Crystals that contain indium: computed formation energy, density of states near the Fermi level and volume per atom

We calculated the formation energy, density of states near the Fermi level and volume per atom of 10 crystals that contain indium. The method was revPBE, and the program was SIESTA 5.4.2. The results are in the table. Unlike the other columns, the mean atomic mass was not computed. It was derived from the formula.

```
crystal           structure  formation energy (eV/atom)  DOS within 0.2 eV of the Fermi level (states/eV per atom)  volume per atom (Å³)  mean atomic mass (u)
InCd2N                 Cmcm                      0.3619                                                      0.264                 21.31                  88.4
InCu2              P6_3/mmc                      0.1050                                                      0.215                 16.22                  80.6
InTl                   R-3m                      0.0284                                                      0.541                 30.63                 159.6
InAuSn3                  Cc                     -0.0317                                                      0.438                 27.25                 133.6
GaIn2As2N              Imm2                     -0.0522                                                      0.100                 23.44                  77.2
InAu6Sn              P4/mmm                     -0.0556                                                      0.332                 19.81                 176.9
InAu2              P6_3/mmc                     -0.1111                                                      0.294                 20.45                 169.6
LuInSn                 Imma                     -0.1400                                                      0.523                 27.09                 136.2
LaInBi               I4_1md                     -0.4602                                                      0.541                 34.49                 154.2
AlInO3     cubic perovskite                     -1.7340                                                      0.274                 10.47                  38.0
```

We saw a tendency in the table. Where the volume per atom was larger, the density of states near the Fermi level was mostly higher too. The tendency failed for GaIn2As2N and InAu6Sn. GaIn2As2N had a larger volume per atom (23.44 Å³ against 19.81 Å³). But its density of states near the Fermi level of 0.100 states/eV per atom was lower than the 0.332 states/eV per atom of InAu6Sn. Measured volumes are usually slightly smaller than those from revPBE. Densities from revPBE are accordingly slightly low.